Here are 13 crystals of space group Pmm2 with their mean nearest-neighbour distance and density, calculated with r2SCAN using VASP 6.6.1. Unlike the other columns, the mean atomic mass is simply worked out from the formula.

| crystal | mean nearest-neighbour distance (Å) | mean atomic mass (u) | density (g/cm³) |
|---|---|---|---|
| Ga4Sb3As | 2.561 | 90 | 5.481 |
| SiC | 1.823 | 20 | 3.124 |
| TaNb7N8 | 2.206 | 59 | 9.188 |
| Co4Ni5Cu3 | 2.462 | 60 | 9.107 |
| GeSnTeSe | 2.822 | 99 | 5.731 |
| SiGe2Sn | 2.504 | 73 | 4.862 |
| YSc3Al2N6 | 2.143 | 30 | 4.527 |
| Ga3InP4 | 2.382 | 56 | 4.321 |
| TiAl3 | 2.785 | 32 | 3.357 |
| HfTi2GeO8 | 1.890 | 40 | 5.853 |
| In2CuAu4Sn | 2.764 | 150 | 12.448 |
| PtRu3 | 2.662 | 125 | 14.839 |
| Cd2Hg2Te2SeS | 2.672 | 124 | 6.571 |

In terms of density, the range runs from 3.124 g/cm³ for SiC up to 14.839 g/cm³ for PtRu3. Crystals with a higher density mostly have a higher mean atomic mass as well, though not in every case. Compare TaNb7N8 with GeSnTeSe. The density of TaNb7N8 is higher (9.188 g/cm³ against 5.731 g/cm³), and still its mean atomic mass of 59 u is lower than that of GeSnTeSe, which is 99 u. Volume per atom explains it: 28.821 Å³ for GeSnTeSe against 10.656 Å³ for TaNb7N8. Dividing the heavier mean mass of GeSnTeSe by that larger volume still leaves it with the lower density.